Values of change in volume per atom, distance to the site's neighbours and substitution energy for arsenic-doped crystals

The change in volume per atom, distance to the site's neighbours and substitution energy shown here for 12 arsenic-doped crystals come from PET-OMat-S calculations run in UPET.

<table>
<tr><th>crystal</th><th>crystal structure</th><th>defect</th><th>change in volume (%)</th><th>mean distance to neighbours (Å)</th><th>substitution energy (eV)</th></tr>
<tr><td>ZnCN2</td><td>I-42d</td><td>As-doped, cell of 32 atoms</td><td>4.8</td><td>1.8045</td><td>2.3</td></tr>
<tr><td>MoN</td><td>P6_3/mmc</td><td>As-doped, cell of 32 atoms</td><td>4.2</td><td>2.3967</td><td>4.0</td></tr>
<tr><td>NiSi</td><td>Pnma</td><td>As-doped, cell of 32 atoms</td><td>1.1</td><td>2.4790</td><td>0.7</td></tr>
<tr><td>Na4HgP2</td><td>R-3m</td><td>As-doped, cell of 28 atoms</td><td>1.0</td><td>2.5139</td><td>-0.1</td></tr>
<tr><td>PdS</td><td>P4_2/m</td><td>As-doped, cell of 32 atoms</td><td>0.8</td><td>2.4280</td><td>0.9</td></tr>
<tr><td>W3MoSi8</td><td>Cmmm</td><td>As-doped, cell of 36 atoms</td><td>0.6</td><td>2.6615</td><td>1.1</td></tr>
<tr><td>Si3Ge</td><td>P-6m2</td><td>As-doped, cell of 32 atoms</td><td>0.5</td><td>2.4849</td><td>0.3</td></tr>
<tr><td>Si3Ge5</td><td>Pmm2</td><td>As-doped, cell of 32 atoms</td><td>0.2</td><td>2.5252</td><td>0.2</td></tr>
<tr><td>Si4Ge5Pb</td><td>I-4m2</td><td>As-doped, cell of 50 atoms</td><td>0.1</td><td>2.4886</td><td>0.2</td></tr>
<tr><td>Ta2W2Si7Ge</td><td>Cm</td><td>As-doped, cell of 48 atoms</td><td>0.0</td><td>2.6995</td><td>-0.2</td></tr>
<tr><td>Pb4Se3S</td><td>R-3m</td><td>As-doped, cell of 32 atoms</td><td>-0.6</td><td>3.0054</td><td>1.4</td></tr>
<tr><td>Sn3Te2Se</td><td>P-3m1</td><td>As-doped, −0.75% biaxial strain in the (0001) plane, cell of 24 atoms</td><td>-1.0</td><td>2.9468</td><td>0.8</td></tr>
</table>

There is a general tendency here: the change in volume per atom is mostly smaller where the distance to the site's neighbours is larger. As-doped W3MoSi8 doesn't follow this tendency: its distance to the site's neighbours is larger than that of As-doped Si4Ge5Pb (2.6615 Å against 2.4886 Å), yet its change in volume per atom is larger (0.6 % against 0.1 %). The same happens with As-doped Na4HgP2 and As-doped Si3Ge: As-doped Na4HgP2 has the larger distance to the site's neighbours, 2.5139 Å versus 2.4849 Å, while its change in volume per atom is larger, 1.0 % versus 0.5 %. At 4.8 %, the change in volume per atom of As-doped ZnCN2 is the largest change in volume per atom here. The smallest change in volume per atom is that of As-doped Sn3Te2Se, at -1.0 %. Although the distance to the site's neighbours of As-doped MoN (2.3967 Å) is close to that of As-doped PdS (2.4280 Å), the change in volume per atom is quite different: 4.2 % for As-doped MoN and 0.8 % for As-doped PdS. Each defect is neutral, and its energy assumes atoms are exchanged with the pure elements.